Below are the mean nearest-neighbour distance, band gap and formation energy of 9 crystals of space group P2 that contain phosphorus. These were computed, not measured. We used PBEsol as run in VASP 6.6.1. The mean atomic mass came from the formula alone, not from the calculations.

| crystal | mean nearest-neighbour distance (Å) | band gap (eV) | mean atomic mass (u) | formation energy (eV/atom) |
|---|---|---|---|---|
| TaAl2PO8 | 1.777 | 3.51 | 32.82 | −2.7101 |
| Al8As5P3 | 2.405 | 1.27 | 42.71 | −0.4834 |
| MnCoAs2P2 | 2.269 | 0.00 | 54.28 | −0.4471 |
| Zn2PBr | 2.343 | 0.39 | 60.41 | −0.3808 |
| Zn6AsP2Br3 | 2.364 | 0.41 | 64.07 | −0.3744 |
| Ga8As5P3 | 2.392 | 0.92 | 64.08 | −0.3443 |
| AlGa2InP2N2 | 2.100 | 0.00 | 46.40 | −0.3033 |
| In8As5P3 | 2.582 | 0.00 | 86.63 | −0.1952 |
| Pb3SbP | 2.923 | 0.00 | 154.87 | 0.2056 |

A higher formation energy generally went with a smaller band gap. This was a tendency, not a strict rule. Compare Ga8As5P3 with MnCoAs2P2. The formation energy of Ga8As5P3 was −0.3443 eV/atom, that of MnCoAs2P2 was −0.4471 eV/atom. The band gap came to 0.92 eV and 0.00 eV. So the band gap of Ga8As5P3 was larger, against the tendency. Consider Al8As5P3 1.27 eV, Ga8As5P3 0.92 eV, In8As5P3 0.00 eV. Only one element changed, moving down a group. The band gap decreased every time. Among the crystals that contain aluminium, 3 in all, the band gap averaged 1.59 eV. The remaining crystals averaged 0.29 eV.